The energy above the bulk, ionisation energy and layer spacing in this table came from LDA calculations run in VASP 6.6.1, one for each of the 10 sheets that contain sulfur.

```
crystal       form  energy above the bulk (J/m²)  ionisation energy (eV)  layer spacing (Å)
SnS2      4 layers                          0.17                   6.700             5.7116
Sn3Se2S4  2 layers                          0.18                   6.524             5.7770
SnSeS     2 layers                          0.20                   6.129             5.6883
PtSnS4    2 layers                          0.22                   6.118             5.1825
Sb2S3     2 layers                          0.18                   5.935             8.8192
ZrSeS     2 layers                          0.24                   5.913             5.7273
GaS       3 layers                          0.14                   5.908             7.6337
WS2       2 layers                          0.20                   5.512             6.0663
MoS2      4 layers                          0.21                   5.459             6.0033
Bi2Te2S   2 layers                          0.27                   5.312             9.7151
```

When we lined up layer spacing against ionisation energy, the crystals with a larger layer spacing mostly had a lower ionisation energy, though not in every case. Sb2S3 and MoS2 were among the cases that broke the trend. With 8.8192 Å, Sb2S3 had a layer spacing that was larger than the 6.0033 Å of MoS2, and still its ionisation energy of 5.935 eV was higher than the 5.459 eV of MoS2. SnS2 and PtSnS4 broke the pattern too: SnS2 had the larger layer spacing, 5.7116 Å against 5.1825 Å, yet its ionisation energy was higher, 6.700 eV against 6.118 eV. SnS2 stood out with the highest ionisation energy of the set, 6.700 eV, and Bi2Te2S with the lowest ionisation energy, 5.312 eV. We grouped together the 4 crystals that contain tin. Their ionisation energy averaged 6.368 eV, while the other crystals averaged 5.673 eV.